# Volume per atom and density of crystals that contain indium

The table below lists the volume per atom and density of 15 crystals that contain indium, calculated with PBE+D3 in CP2K 2026.2. The formula alone determines the mean atomic mass, so that column is not a result of the calculations.

```
crystal             mean atomic mass (u)  volume per atom (Å³)  density (g/cm³)
InSeBr (Pnma)                       91.2                  31.5              4.8
In3SbAs2 (I-4m2)                   102.7                  31.3              5.4
In3SbAsP (P3m1)                     95.4                  30.3              5.2
InP (R-3m)                          72.9                  26.3              4.6
In4B4Bi5As3 (Pmm2)                 110.8                  25.8              7.1
Ga2InAs3 (I-4m2)                    79.8                  25.2              5.3
GaInAsP (P3m1)                      72.6                  24.8              4.9
AlInAsP (P3m1)                      61.9                  24.5              4.2
InAs (rock salt)                    94.9                  23.4              6.7
In2BAsP2 (I-4m2)                    62.9                  21.4              4.9
InB6P7 (Fmm2)                       28.3                  17.6              2.7
Li2InAs (P4/mmm)                    50.9                  17.2              4.9
InBiO3 (Pnma)                       74.4                  14.3              8.6
Al2InN3 (Cm)                        35.1                  12.1              4.8
InAlN2 (P4/mmm)                     42.5                  11.0              6.4
```

InSeBr has the largest volume per atom, 31.5 Å³, and InAlN2 the smallest, 11.0 Å³. Where the mean atomic mass is higher, the volume per atom is usually larger too. Not every pair follows this. For In4B4Bi5As3 and InSeBr the mean atomic mass is 110.8 u and 91.2 u, and the volume per atom is 25.8 Å³ and 31.5 Å³, so In4B4Bi5As3 has the higher mean atomic mass but the smaller volume per atom. Averaged over the 3 crystals that contain aluminium, the volume per atom is 15.9 Å³. The remaining crystals average 24.1 Å³.